This table brings together 7 crystals of space group Pmc2_1 and their mean nearest-neighbour distance and formation energy. The numbers come from PET-OMat-S calculations run in UPET 0.3.1. We did not calculate the mean atomic mass. It is simply worked out from the chemical formula.

\begin{tabular}{lrrr}
\hline
crystal & mean atomic mass (u) & mean nearest-neighbour distance (Å) & formation energy (eV/atom) \\
\hline
HgCdTe2 & 142.1 & 2.873 & -0.30 \\
GaInAs2 & 83.6 & 2.539 & -0.27 \\
ZrHfSi2 & 81.5 & 2.598 & -0.88 \\
GaInP2 & 61.6 & 2.434 & -0.31 \\
GaInN2 & 53.1 & 2.024 & -0.21 \\
AlGaAsN & 46.4 & 2.089 & -0.45 \\
Al2CoNi & 42.9 & 2.437 & -0.46 \\
\hline
\end{tabular}

As a rule of thumb, the mean atomic mass tends to be higher where the mean nearest-neighbour distance is larger. There are exceptions. Not all crystals follow this pattern. The mean nearest-neighbour distance is larger for Al2CoNi (2.437 Å) than for GaInN2 (2.024 Å), whereas the mean atomic mass of Al2CoNi (42.9 u) is lower than that of GaInN2 (53.1 u). Looking down the mean nearest-neighbour distance column, the largest value belongs to HgCdTe2 (2.873 Å) and the smallest to GaInN2 (2.024 Å).